The change in volume per atom, gap between filled and empty levels and distance to the site's neighbours in this table rest on calculations with PBEsol in the unnamed code and cover 12 selenium-doped crystals.

| crystal | crystal structure | defect | change in volume (%) | gap between filled and empty levels (eV) | mean distance to neighbours (Å) |
|---|---|---|---|---|---|
| Ga3In4AsP6 | Cm | Se-doped, cell of 28 atoms | 1.939 | 0.00 | 2.640 |
| Ga4As3P | Amm2 | Se-doped, −1.5% biaxial strain in the (001) plane, cell of 32 atoms | 0.756 | 0.00 | 2.525 |
| Si | Cmcm | Se-doped, cell of 36 atoms | 0.600 | 0.00 | 2.525 |
| Ge | P6_3/mmc | Se-doped, cell of 48 atoms | 0.767 | 0.00 | 2.620 |
| Ba3ZnN2O | P4/mmm | Se-doped, cell of 28 atoms | 4.554 | 0.00 | 2.211 |
| AgGaS2 | I-42d | Se-doped, cell of 32 atoms | 0.906 | 0.89 | 2.504 |
| CdS | wurtzite | Se-doped, cell of 36 atoms | 0.736 | 1.05 | 2.613 |
| ZnS | P6_3mc | Se-doped, cell of 36 atoms | 1.914 | 1.23 | 2.623 |
| MgCu2SiS4 | Pmn2_1 | Se-doped, cell of 32 atoms | 1.010 | 1.64 | 2.398 |
| TaGaO4 | P2/c | Se-doped, cell of 24 atoms | 6.099 | 1.85 | 2.395 |
| Y2O3 | Ia-3 | Se-doped, cell of 40 atoms | 2.804 | 3.08 | 2.662 |
| SiO2 | P4_12_12 | Se-doped, cell of 24 atoms | -0.581 | 3.74 | 1.834 |

The mean gap between filled and empty levels is 2.17 eV for the 4 crystals that contain oxygen and 0.60 eV for all other entries. Knowing the gap between filled and empty levels of a crystal here says little about its distance to the site's neighbours.